The table lists the effective electron mass, volume per atom and minimum direct gap of 13 crystals that contain silver, calculated with r2SCAN in VASP.

```
crystal       structure  electron mass (mₑ)  volume per atom (Å³)  minimum direct gap (eV)
AgSiBO4             I-4               0.505                  11.2                    3.437
Ti2InAgO6         I-42m               0.395                  11.1                    1.953
AgI         zinc blende               0.203                  35.4                    1.791
Ag3PS4            I-42m               0.230                  21.6                    1.731
ScGaAg2S4         I-42m               1.061                  22.8                    1.716
SrAgSCl          P4/nmm               0.324                  23.1                    1.666
Cs2InAgCl6        Fm-3m               0.297                  29.0                    1.565
AgBr        zinc blende               0.241                  30.4                    1.490
Ag3AsSe3            R3c               0.375                  23.9                    1.439
SrAg2Te2          P-3m1               0.137                  29.5                    1.365
Ag3SCl               R3               0.247                  21.6                    1.249
AlGaAg2Te4          I-4               0.114                  30.7                    1.143
Ag2CO3             C2/m               0.509                  12.8                    0.803
```

The effective electron mass ranges from 0.114 mₑ for AlGaAg2Te4 to 1.061 mₑ for ScGaAg2S4. A larger volume per atom tends to go with a smaller effective electron mass. Compare Ag3AsSe3 with Ag3PS4: Ag3AsSe3 has the larger volume per atom (23.9 Å³ versus 21.6 Å³) but the larger effective electron mass (0.375 mₑ versus 0.230 mₑ). Nearly equal volumes per atom, 22.8 Å³ for ScGaAg2S4 and 23.1 Å³ for SrAgSCl, come with effective electron masses that differ clearly, 1.061 mₑ and 0.324 mₑ. Calculations of this kind do not show whether all of these crystals can be made, and some of them exist only on paper.